We calculated the lattice parameter c and minimum optical phonon frequency for 15 crystals of the CdI2 type with r2SCAN in the unnamed plane-wave code, and the results are listed below.

```
crystal,c (Å),min. optical phonon at Γ (cm⁻¹)
WMo2,2.7344,182.95
NbRe2,2.7460,117.85
V2B,4.5618,244.93
Zr2N,5.2574,146.17
BaPb2,5.4343,75.12
PtTe2,5.5175,110.87
BaSn2,5.6204,85.69
Cu2Rh,6.2700,98.73
Cu2Ir,6.2935,90.67
In2Cu,6.3255,57.61
Cu2Ru,6.3586,105.26
In2Ni,6.4361,61.97
LiAu2,6.9040,32.84
LiAg2,6.9502,49.73
LiIn2,7.1807,38.17
```

The minimum optical phonon frequency and the lattice parameter c tend to move in opposite directions: where the minimum optical phonon frequency is higher, the lattice parameter c is mostly smaller. Here is one case that does not fit: the minimum optical phonon frequency is 105.26 cm⁻¹ for Cu2Ru and 75.12 cm⁻¹ for BaPb2, while the lattice parameter c is 6.3586 Å for Cu2Ru and 5.4343 Å for BaPb2, so Cu2Ru has the larger lattice parameter c of the two. Of all the crystals in the table, LiIn2 has the largest lattice parameter c, 7.1807 Å, and WMo2 has the smallest, 2.7344 Å.